Effective hole mass, estimated Vickers hardness, volume per atom and Debye temperature for a set of crystals that contain germanium

Here are the effective hole mass, estimated Vickers hardness, volume per atom and Debye temperature I calculated for 7 crystals that contain germanium, using PBE as implemented in VASP 6.6.1.

```
crystal   structure  hole mass (mₑ)  estimated Vickers hardness (GPa)  volume per atom (Å³)  elastic Debye temperature (K)
Ge3C5         P-43m            0.51                             25.64                 10.52                         832.70
GeC7          P-43m            0.35                             47.00                  7.22                        1403.67
Si9Ge           I-4            0.21                              9.27                 20.72                         581.35
Si10GeSn         Cm            0.20                              8.49                 21.79                         510.21
Si3Ge         P-4m2            0.18                              8.99                 21.15                         522.62
SiGe       wurtzite            0.16                              8.42                 21.89                         448.91
Si4GeSn        Imm2            0.14                              7.48                 23.24                         427.15
```

No crystal in the table has an effective hole mass above that of Ge3C5, which is 0.51 mₑ, or below that of Si4GeSn, which is 0.14 mₑ. The estimated Vickers hardness follows the effective hole mass fairly well, in the sense that crystals whose effective hole mass is larger mostly have a higher estimated Vickers hardness too. An example that does not follow the pattern is Ge3C5, whose effective hole mass of 0.51 mₑ exceeds the 0.35 mₑ of GeC7, while the estimated Vickers hardness of Ge3C5 (25.64 GPa) is lower than that of GeC7 (47.00 GPa).